# Results for crystals that contain bromine: band gaps

The table below lists the band gaps of 8 crystals that contain bromine, calculated with AM05 in SIESTA. We did not relax the structures again. They had been relaxed earlier with PBEsol. The mean atomic mass was not a result of the calculations. It follows from the formula.

| crystal | mean atomic mass (u) | band gap (eV) |
|---|---|---|
| AgBr (rock salt) | 93.9 | 0.879 |
| NaAgBr2 (P4/mmm) | 72.7 | 1.049 |
| Ba10Br4N5Cl (R-3m) | 89.9 | 1.198 |
| Na3AgBr4 (Pm-3m) | 62.1 | 1.342 |
| Ba10P5Br4Cl (R-3m) | 94.2 | 1.429 |
| BaAlGaBr2O3 (P-62c) | 55.2 | 2.694 |
| NaBr (rock salt) | 51.4 | 4.387 |
| K5Br2Cl3 (R-3m) | 46.2 | 4.899 |

As a tendency, a higher mean atomic mass went with a smaller band gap in this table. An exception to this was found in Ba10P5Br4Cl compared with NaAgBr2: 94.2 u against 72.7 u for the mean atomic mass, which is higher for Ba10P5Br4Cl, but 1.429 eV against 1.049 eV for the band gap, which is larger for Ba10P5Br4Cl.